**Crystals of space group C2/m compared by mean nearest-neighbour distance and density**

The table lists the mean nearest-neighbour distance and density of 12 crystals of space group C2/m, calculated with rev-vdW-DF2 in CP2K 2026.2. The mean atomic mass in the table follows from the formula rather than from the calculations.

| crystal | mean nearest-neighbour distance (Å) | mean atomic mass (u) | density (g/cm³) |
|---|---|---|---|
| As2S3 | 2.4127 | 49 | 3.84 |
| NbSnTe4 | 2.8621 | 120 | 6.47 |
| ZrHfO4 | 2.0947 | 56 | 6.65 |
| ZrHfSe4 | 2.6863 | 98 | 6.37 |
| TiSnS4 | 2.4858 | 49 | 3.84 |
| TiNbS4 | 2.4422 | 45 | 3.92 |
| HfMoS4 | 2.4691 | 67 | 5.69 |
| ZrHfS4 | 2.5484 | 66 | 4.97 |
| Sr | 4.2643 | 88 | 2.64 |
| TiPtSe4 | 2.5618 | 93 | 6.97 |
| WP2 | 2.3913 | 82 | 9.21 |
| Sb4Te3Se3 | 2.9513 | 111 | 5.95 |

- The mean nearest-neighbour distance ranges from 2.0947 Å for ZrHfO4 to 4.2643 Å for Sr.
- When we move to crystals whose mean nearest-neighbour distance is larger, the mean atomic mass mostly becomes higher too.
- Compare TiSnS4 with WP2: the mean nearest-neighbour distance is 2.4858 Å for TiSnS4 and 2.3913 Å for WP2, while the mean atomic mass is 49 u and 82 u. So the crystal with the larger mean nearest-neighbour distance here has the lower mean atomic mass.